**Crystals of space group P3m1 and their band gaps**

Calculations with GPAW at the r2SCAN level have now been completed for 19 crystals of space group P3m1, and the table gives their band gaps. As input, the calculations used structures previously relaxed with PBEsol. Only the mean atomic mass does not come from the calculations, since it follows directly from the formula.

```
crystal      mean atomic mass (u)  band gap (eV)
SiC                          20.0           0.83
ScBN2                        20.9           2.33
Al5InN6                      27.8           1.87
YScAlN3                      33.8           0.73
AlGa7N8                      39.2           2.69
Cd2H2BrClO2                  46.8           2.28
Ni2BrN                       52.8           0.00
Ga6AsP5                      54.0           1.63
ScIn3N4                      55.7           0.90
Fe6Si3Ge2Sn                  56.9           0.00
AlGa2As2P                    57.9           1.49
GaIn3N4                      58.8           0.25
TaNb3CN3                     64.2           0.00
FeCo3Pd2                     74.2           0.00
Ge7Sn                        78.4           0.00
GaIn2SbP2                    80.5           0.00
AlGa2Sb2As                   80.8           0.66
Zr3Ta3C4                     86.5           0.00
InAuS2                       94.0           0.00
```

For AlGa2As2P and GaIn3N4, the mean atomic mass is about the same (57.9 u, 58.8 u), while the band gap differs clearly (1.49 eV, 0.25 eV). Looking across the table, band gap tends to fall as mean atomic mass rises, although the trend is not strict. Against this trend, AlGa2Sb2As has a higher mean atomic mass than Ni2BrN (80.8 u and 52.8 u), but its band gap of 0.66 eV is larger than the 0.00 eV of Ni2BrN. The 5 crystals that contain aluminium have a mean band gap of 1.49 eV, and the others one of 0.59 eV.